**Films that contain caesium and their calculated band gap, ionisation energy and electron affinity**

We collect here the band gap, ionisation energy and electron affinity of 7 films that contain caesium. Each value was computed with LDA using VASP. Before these calculations, all structures had been relaxed with PBE.

| crystal | crystal structure | film | band gap (eV) | ionisation energy (eV) | electron affinity (eV) |
|---|---|---|---|---|---|
| Cs2SnI6(111) | Fm-3m | 13.9 Å | 0.4 | 5.9 | 5.562 |
| CsKSnCl6(110) | F-43m | 14.9 Å | 2.5 | 7.4 | 4.932 |
| CsAlBr4(100) | Pnma | 12.6 Å | 4.1 | 7.0 | 2.883 |
| Cs2RbNaI4(11-20) | – | 11 Å, Na at the surface | 3.1 | 5.6 | 2.457 |
| Cs2RbKI4(11-20) | – | 11 Å, K at the surface | 3.2 | 5.5 | 2.262 |
| Cs2RbTlI4(11-20) | – | 11 Å, Tl at the surface | 3.3 | 5.6 | 2.227 |
| CsRbI2(11-20) | – | 11 Å, Rb at the surface | 3.2 | 5.4 | 2.196 |

The ionisation energy ranges from 5.4 eV for CsRbI2(11-20) to 7.4 eV for CsKSnCl6(110). Crystals with a higher ionisation energy tend to have a larger electron affinity.

A counterexample is found in CsKSnCl6(110) and Cs2SnI6(111). With 7.4 eV against 5.9 eV, CsKSnCl6(110) has the higher ionisation energy. With 4.932 eV against 5.562 eV, its electron affinity is still smaller than that of Cs2SnI6(111). The 4 crystals that contain rubidium have a mean ionisation energy of 5.5 eV. The remaining crystals average 6.8 eV.